# Effective hole mass and band gap of crystals of space group I-4 that contain selenium

Each row gives the effective hole mass and band gap of one of 9 crystals of space group I-4 that contain selenium, as calculated with PBE in GPAW. The geometries come from a prior relaxation with PBEsol.

```
crystal      hole mass (mₑ)  band gap (eV)
LiIn2AuSe4             0.18          0.390
TiSnSe4                0.55          0.470
AlGaCu2Se4             0.22          0.546
BaLiAgGeSe4            0.57          0.640
GaCu2BiSe4             0.84          0.726
BPSe4                  0.39          0.970
ScGaCu2Se4             0.76          1.026
Ga2HgSe4               0.24          1.060
ZnGa2Se4               0.28          1.575
```

Effective hole mass does not follow band gap in any clear way across these crystals. For the 5 crystals that contain gallium, the mean band gap is 0.987 eV, against 0.617 eV for the others.